# A look at bulk modulus and elastic constant C11 in crystals that contain silicon

Here are 14 crystals that contain silicon, each with its bulk modulus and elastic constant C11. The numbers come from calculations with PBE+D3(BJ), run in VASP.

| crystal | structure | bulk modulus (GPa) | C11 (GPa) |
|---|---|---|---|
| Mg2SiSe6S | R3 | 30 | 89.2 |
| SiPbS4 | P-4m2 | 31 | 119.2 |
| SiS2 | I-42d | 31 | 59.9 |
| SiGeS4 | P-4m2 | 33 | 161.3 |
| V2MoSiO10 | P-4 | 36 | 136.5 |
| SiO2 | P3_221 | 37 | 78.6 |
| SiSeS | P3m1 | 45 | 182.9 |
| Si2CO2 | I-4m2 | 74 | 413.2 |
| HfSiSe | P4/nmm | 121 | 238.5 |
| CdSiN2 | R3m | 146 | 217.0 |
| MgSiN2 | R3m | 161 | 312.1 |
| ZnSiN2 | P3m1 | 180 | 313.5 |
| ZnSiN2 | R3m | 180 | 326.7 |
| HfSiO | P4/nmm | 189 | 328.2 |

Look down the table, and a pattern appears. A higher bulk modulus generally goes with a higher elastic constant C11. MgSiN2 and Si2CO2 go against this tendency. MgSiN2 has the higher bulk modulus, 161 GPa against 74 GPa. Yet its elastic constant C11 is lower, 312.1 GPa against 413.2 GPa.

On average, the bulk modulus is 167 GPa for the 4 crystals that contain nitrogen. For the rest, it is 63 GPa. At the top of the bulk modulus scale sits HfSiO, with 189 GPa. At the bottom sits Mg2SiSe6S, with 30 GPa.